Calculations with optB88-vdW in CP2K 2026.2 gave the volume per atom, lattice parameter b, density and formation energy of 10 crystals of space group Pm that contain selenium shown in the table.

```
crystal	volume per atom (Å³)	b (Å)	density (g/cm³)	formation energy (eV/atom)
GaIn3Se4	29.386	4.03	5.2	-0.533
Ta2W2TeSe7	22.936	3.45	8.5	-0.619
HfPtSe2S2	22.125	3.68	7.5	-1.007
GeSn3Se3S5	24.113	3.77	4.7	-0.352
TaPtTe2Se2	25.842	3.73	8.5	-0.397
Re3SnSe2S6	20.313	3.24	7.0	-0.338
GeSnTeSe	30.625	4.22	5.4	-0.284
V3WTe7Se	25.600	3.54	7.1	-0.295
NbGaSe2S2	23.506	3.59	4.5	-0.737
Pb4TeSeS2	31.969	4.42	7.1	-0.630
```

The largest value of lattice parameter b belongs to Pb4TeSeS2 (4.42 Å), the smallest to Re3SnSe2S6 (3.24 Å). The data show a general tendency for volume per atom to increase as lattice parameter b increases. HfPtSe2S2 and V3WTe7Se do not follow this tendency. The lattice parameter b of HfPtSe2S2 is larger (3.68 Å vs. 3.54 Å), yet its volume per atom is smaller than that of V3WTe7Se (22.125 Å³ vs. 25.600 Å³).